**Table: lattice parameter a and minimum optical phonon frequency, crystals of space group I4/mmm that contain oxygen**

Below are 14 crystals of space group I4/mmm that contain oxygen with their lattice parameter a and minimum optical phonon frequency. All values were calculated in VASP 6.6.1 at the r2SCAN level.

```
crystal   a (Å)  min. optical phonon at Γ (cm⁻¹)
Hf2N2O   3.9815                           172.03
BaO2     3.8375                           169.06
Mg2CdO3  3.1458                           139.46
Sr2TiO4  3.8945                           118.29
K2NiO2   3.9220                            87.82
Sr2HfO4  4.0780                            74.88
La2TeO2  4.1278                            72.84
Y2TeO2   3.9251                            66.39
Gd2TeO2  3.9642                            65.78
Sr4P2O   4.8136                            56.52
Sr2ZrO4  4.1229                            33.28
Sr4Bi2O  5.0302                           −42.36
As2SeO2  3.5725                          −243.66
P2SeO2   3.4351                          −452.41
```

The lattice parameter a does not follow the minimum optical phonon frequency in any obvious way across these crystals. Of all entries, Hf2N2O shows the highest minimum optical phonon frequency (172.03 cm⁻¹) and P2SeO2 the lowest (−452.41 cm⁻¹). Moving one element down its group gives Sr2TiO4 118.29 cm⁻¹, Sr2ZrO4 33.28 cm⁻¹, Sr2HfO4 74.88 cm⁻¹, with the minimum optical phonon frequency changing direction along the way.

Any negative frequency in the table above is an imaginary mode, so the structure is not stable as it stands.